Crystals that contain aluminium, calculated effective electron mass, effective hole mass and minimum direct gap

Listed: 10 crystals that contain aluminium, with their effective electron mass, effective hole mass and minimum direct gap from LDA calculations in SIESTA. The geometries used here come from a relaxation with r2SCAN. No calculation is needed for the mean atomic mass, which follows from the formula.

\begin{tabular}{lrrrrr}
\hline
crystal & structure & mean atomic mass (u) & electron mass (mₑ) & hole mass (mₑ) & minimum direct gap (eV) \\
\hline
AlFe2BiO6 & R3 & 44 & 1.616 & 1.74 & 0.4 \\
AlGa6As5P2 & R3m & 63 & 0.058 & 0.13 & 0.7 \\
AlGaInN3 & P6\_3mc & 42 & 0.161 & 0.48 & 1.1 \\
ScAl3In4N8 & Pm & 44 & 0.192 & 0.63 & 1.2 \\
AlInP2 & R3m & 51 & 0.355 & 0.25 & 1.4 \\
Al2B3P2N3 & Cm & 19 & 0.427 & 0.45 & 1.5 \\
BaZrAl2O6 & R32 & 38 & 1.685 & 1.02 & 3.0 \\
Al2Ga2SiO8 & Cm & 27 & 0.371 & 3.51 & 3.4 \\
Ba2TaAlO6 & Fm-3m & 58 & 0.808 & 1.14 & 3.5 \\
Al2PbB2O7 & R32 & 33 & 1.624 & 3.63 & 4.4 \\
\hline
\end{tabular}

The largest effective hole mass belongs to Al2PbB2O7, at 3.63 mₑ. The smallest belongs to AlGa6As5P2, at 0.13 mₑ. In most cases, the crystal with the larger effective hole mass also has the larger effective electron mass.

An exception: the effective hole mass of Al2Ga2SiO8 is larger than that of BaZrAl2O6 (3.51 mₑ against 1.02 mₑ), but its effective electron mass is smaller (0.371 mₑ against 1.685 mₑ). Mean effective hole mass: 2.21 mₑ for the 5 crystals that contain oxygen, 0.39 mₑ for the rest.